# Mean nearest-neighbour distance and shear modulus of crystals of space group Pm-3m

Using VASP with PBE, we computed the mean nearest-neighbour distance and shear modulus of 16 crystals of space group Pm-3m. The table summarizes the results. No calculation is needed for the mean atomic mass, which the formula fixes.

| crystal | mean nearest-neighbour distance (Å) | shear modulus (GPa) | mean atomic mass (u) |
|---|---|---|---|
| Ni3HgC | 2.1028 | 58.88 | 77.74 |
| Ru3GaC | 2.1769 | 124.06 | 76.99 |
| Ga3InN4 | 2.2068 | 115.93 | 47.50 |
| Ta4C3N | 2.2321 | 205.93 | 96.73 |
| Sc3AlC | 2.4430 | 83.58 | 34.77 |
| Ca3GeN | 2.6115 | 37.70 | 41.37 |
| Eu3GaO | 2.6806 | 26.82 | 108.32 |
| Sc3AlSi | 2.6933 | 40.20 | 37.99 |
| Sc3AlGe | 2.7183 | 37.97 | 46.90 |
| Ge4TeS3 | 2.8091 | 44.47 | 64.29 |
| Ag4BrCl3 | 2.8346 | 7.36 | 77.22 |
| Ca3SnS | 2.8768 | 28.47 | 54.20 |
| La4Se3S | 3.0253 | 34.78 | 103.08 |
| La3InSi | 3.0849 | 20.94 | 111.93 |
| Pb4Te3S | 3.2226 | 24.79 | 155.46 |
| K8Se3S | 3.2960 | 8.69 | 48.48 |

As the mean nearest-neighbour distance rises, the shear modulus mostly drops, though not in every case. Ta4C3N runs against this trend: its mean nearest-neighbour distance is larger than that of Ni3HgC (2.2321 Å against 2.1028 Å), yet its shear modulus, at 205.93 GPa, is higher than the 58.88 GPa of Ni3HgC. A further case is Ge4TeS3 against Ca3GeN. With 2.8091 Å, Ge4TeS3 has the larger mean nearest-neighbour distance (against 2.6115 Å), but its shear modulus is higher, at 44.47 GPa compared with 37.70 GPa.